Values of mean nearest-neighbour distances are given for 9 crystals that contain gold. They were obtained from PBEsol calculations run in VASP. Mean atomic masses are derived from the formulas, not from the calculations.

```
crystal,structure,mean atomic mass (u),mean nearest-neighbour distance (Å)
Au5Sn,R32,183.93,2.8947
LaAu2Ge2,I4/mmm,135.62,2.6957
AgAuTe,Fddd,144.15,2.6596
AlGa2Au3Te6,Cm,126.91,2.6406
ZnNiAuPd,P4_222,106.87,2.5940
Zn2CuAuGe2,R3m,89.42,2.4810
GaAuSiSe4,I-4,87.24,2.3606
AuAsS,Pnma,101.32,2.3360
InAu2BSe4,I-4,104.43,2.2728
```

The table shows a broad positive relation between mean atomic mass and mean nearest-neighbour distance: a higher mean atomic mass usually accompanies a larger mean nearest-neighbour distance. A deviation: InAu2BSe4 has mean atomic mass 104.43 u and mean nearest-neighbour distance 2.2728 Å, while Zn2CuAuGe2 has mean atomic mass 89.42 u and mean nearest-neighbour distance 2.4810 Å. Although the mean atomic mass of InAu2BSe4 is higher, its mean nearest-neighbour distance is smaller. The mean nearest-neighbour distance ranges from 2.2728 Å for InAu2BSe4 to 2.8947 Å for Au5Sn.